In this exercise we examine 10 crystals with the Heusler structure. The table reports their formation energy and lattice parameter a, each calculated with MACE-MPA-0 as implemented in MACE 0.3.16.

```
crystal  formation energy (eV/atom)  a (Å)
HfBe2Co                      -0.116   5.77
GaCoCu2                       0.046   5.82
ZnNi2Ge                      -0.228   5.83
TiNi2Sn                      -0.429   6.11
CuPd2Sn                      -0.398   6.32
MgZn2Ag                      -0.072   6.43
TiHgPt2                      -0.410   6.51
LiSc2Pt                      -0.733   6.62
LuYIn2                       -0.452   7.48
SmLuIn2                      -0.449   7.54
```

Of the crystals in the table, SmLuIn2 has the largest lattice parameter a, at 7.54 Å, and HfBe2Co the smallest, at 5.77 Å. A larger lattice parameter a is generally accompanied by a lower formation energy in this table. One exception is MgZn2Ag. Its lattice parameter a of 6.43 Å exceeds the 5.83 Å of ZnNi2Ge, while its formation energy, at -0.072 eV/atom, is higher than that of ZnNi2Ge, at -0.228 eV/atom.